**Calculated lattice parameter c and Debye temperature for crystals of space group P31m that contain nitrogen**

With SevenNet-l3i5 in SevenNet 0.13.0, the lattice parameter c and Debye temperature were calculated for 7 crystals of space group P31m that contain nitrogen. The results are listed in the table.

| crystal | c (Å) | elastic Debye temperature (K) |
|---|---|---|
| In6AsN5 | 6.005 | 304.37 |
| Sc6AsN5 | 5.490 | 375.74 |
| Sc5AlN6 | 4.510 | 569.20 |
| AlGa3In2N6 | 5.387 | 508.25 |
| Al2Ga3InN6 | 5.245 | 592.21 |
| Al5GaN6 | 5.056 | 820.84 |
| Al6AsN5 | 5.279 | 688.16 |

On the whole, the Debye temperature is lower in crystals whose lattice parameter c is larger. The trend is not without exceptions. Al6AsN5 is an exception. Its lattice parameter c is larger than that of Sc5AlN6 (5.279 Å against 4.510 Å). Yet its Debye temperature, 688.16 K, is higher than that of Sc5AlN6, 569.20 K.